## Calculated effective hole mass and effective electron mass of sheets that contain sulfur

This table holds the effective hole mass and effective electron mass of 6 sheets that contain sulfur. All values were computed in GPAW 26.7.0 at the LDA level. Before these calculations, the structures had been relaxed with PBE+D3(BJ).

```
crystal           form  hole mass (mₑ)  electron mass (mₑ)
HfS2          2 layers             0.2                0.42
Sn3Se5S       2 layers             0.4                0.30
WS2       single layer             0.4                0.31
PtSnSeS3  single layer             0.5                0.49
As2S3         2 layers             0.9                1.35
GaInS2    single layer             3.1                0.21
```

Of the crystals in the table, As2S3 has the largest effective electron mass, 1.35 mₑ, and GaInS2 the smallest, 0.21 mₑ. Sorted by effective hole mass, the crystals show no clear pattern in their effective electron masses.